Crystals of space group P4/mmm: density of states near the Fermi level and Fermi velocity

The following table collects the calculated density of states near the Fermi level and Fermi velocity of 16 crystals of space group P4/mmm. The calculations were carried out in VASP 6.6.1 at the r2SCAN level. All calculations use structures relaxed beforehand with PBE.

| crystal | DOS within 0.2 eV of the Fermi level (states/eV per atom) | mean Fermi velocity (×10⁵ m/s) |
|---|---|---|
| Al2CoRh | 0.3 | 4.95 |
| TaAlRu2 | 0.2 | 4.81 |
| Mn2HgSi | 0.5 | 4.28 |
| CuW | 0.8 | 4.87 |
| CoNiB2 | 0.3 | 5.70 |
| TiCrN2 | 0.3 | 5.97 |
| HfMoN2 | 0.6 | 4.82 |
| Pt3Ir | 1.6 | 3.32 |
| CoPdSi2 | 0.6 | 4.41 |
| TiNbRu2 | 0.7 | 3.53 |
| Al2PtRh | 0.4 | 6.29 |
| AlCuPt2 | 0.2 | 6.27 |
| TiNbSiC | 0.4 | 5.23 |
| NiCu2Hg | 0.3 | 5.37 |
| TiAlRu2 | 0.6 | 3.89 |
| AlCo2Mo | 0.4 | 4.49 |

With respect to the Fermi velocity, the extremes are Al2PtRh at 6.29 ×10⁵ m/s and Pt3Ir at 3.32 ×10⁵ m/s. A higher Fermi velocity goes, as a rule, with a lower density of states near the Fermi level. Of Al2PtRh and TaAlRu2, it is Al2PtRh that has the higher Fermi velocity (6.29 ×10⁵ m/s, against 4.81 ×10⁵ m/s for TaAlRu2). Its density of states near the Fermi level, however, is higher: 0.4 states/eV per atom against 0.2 states/eV per atom.